Substitution energy, distance to the site's neighbours and change in volume per atom across gallium-doped crystals

I ran MACE-MPA-0 calculations in MACE 0.3.16 on 8 gallium-doped crystals, and the table below collects their substitution energy, distance to the site's neighbours and change in volume per atom.

```
crystal    crystal structure                                                               defect  substitution energy (eV)  mean distance to neighbours (Å)  change in volume (%)
MoSiC                   I4mm                                           Ga-doped, cell of 27 atoms                      -0.8                             2.49                 2.501
Si4GeSnN8                 Pm                                           Ga-doped, cell of 28 atoms                       3.1                             1.88                 1.991
PbF2                    Immm  Ga-doped, +1.6% biaxial strain in the (110) plane, cell of 24 atoms                       1.2                             2.52                 1.221
Si3Ge3Sn2               P3m1                                           Ga-doped, cell of 32 atoms                      -0.2                             2.50                 0.519
Zn2GeSnO6                 R3                                           Ga-doped, cell of 40 atoms                       0.1                             2.01                 0.504
NbSi2                 I4/mmm                                           Ga-doped, cell of 27 atoms                       0.5                             2.72                 0.458
Al6CuPt               P4/mmm                                           Ga-doped, cell of 32 atoms                       0.1                             2.89                 0.339
Li                       hcp                                           Ga-doped, cell of 72 atoms                      -0.8                             2.90                -1.516
```

I find the largest change in volume per atom for Ga-doped MoSiC (2.501 %) and the smallest for Ga-doped Li (-1.516 %). I see a tendency for a larger change in volume per atom to go with a smaller distance to the site's neighbours. It is not without exceptions.

Ga-doped PbF2 and Ga-doped Zn2GeSnO6 do not fit the tendency. With 1.221 % against 0.504 %, Ga-doped PbF2 has the larger change in volume per atom, while its distance to the site's neighbours of 2.52 Å is larger than the 2.01 Å of Ga-doped Zn2GeSnO6. The crystals that contain silicon, 4 in number, average 1.367 % in change in volume per atom, while the rest average 0.137 %.

The defects are neutral, and their energies are for atoms exchanged with the pure elements.